### Calculated defect formation energy and maximum shift of a host atom across point defects in crystals that contain oxygen

For 8 point defects in crystals that contain oxygen, the table gives the defect formation energy and maximum shift of a host atom that MACE 0.3.16 yields at the MACE-MPA-0 level.

| crystal | crystal structure | defect | defect formation energy (eV) | max. shift of a host atom (Å) |
|---|---|---|---|---|
| MgZn2CdO4 | P3m1 | Mg interstitial, cell of 33 atoms | -0.53 | 1.2 |
| SrAl2B2O7 | R32 | B vacancy, cell of 35 atoms | 10.13 | 0.5 |
| Hf2SiGeO8 | I-4m2 | O interstitial, cell of 49 atoms | 2.47 | 0.7 |
| SiGe3O8 | Immm | Ge vacancy (site 2 of 2), cell of 35 atoms | 10.58 | 0.1 |
| ZrHfGe2O8 | I-4 | Li interstitial, cell of 25 atoms | -0.38 | 0.2 |
| SrTi2PbO6 | Pmm2 | Ti vacancy, cell of 29 atoms | 12.63 | 1.1 |
| MgZnO2 | R-3m | Zn vacancy, −1.6% biaxial strain in the (0001) plane, cell of 27 atoms | 3.61 | 0.1 |
| NbO2 | I4_1/a | H interstitial, cell of 25 atoms | 0.64 | 0.4 |

The maximum shift of a host atom does not follow the defect formation energy in any clear way here. At 12.63 eV, the defect formation energy of the Ti vacancy in SrTi2PbO6 exceeds that of every other crystal here, and at -0.53 eV, the defect formation energy of the Mg interstitial in MgZn2CdO4 falls below all the rest. Each defect is neutral, and its energy counts atoms exchanged with the pure elements.